All values in the table come from PBEsol calculations in VASP 6.6.1, and they cover the elastic constant C11 and volume per atom of 6 crystals of space group P6_3/mmc that contain calcium.

```
crystal,C11 (GPa),volume per atom (Å³)
Ca,30.8,40.68
CaAuSb,151.7,24.79
CaAuAs,164.8,21.82
CaAgAs,144.1,21.69
Ca3BPO3,165.5,16.14
CaMoN2,439.2,11.05
```

- Broadly speaking, a crystal with a higher elastic constant C11 has a smaller volume per atom, but the pattern is not strict.
- CaAuSb and CaAgAs go the other way. The elastic constant C11 is 151.7 GPa for CaAuSb and 144.1 GPa for CaAgAs, so higher for CaAuSb, but the volume per atom of CaAuSb is larger, 24.79 Å³ against 21.69 Å³.
- CaMoN2 has the highest elastic constant C11 in the table, at 439.2 GPa, and Ca the lowest, at 30.8 GPa.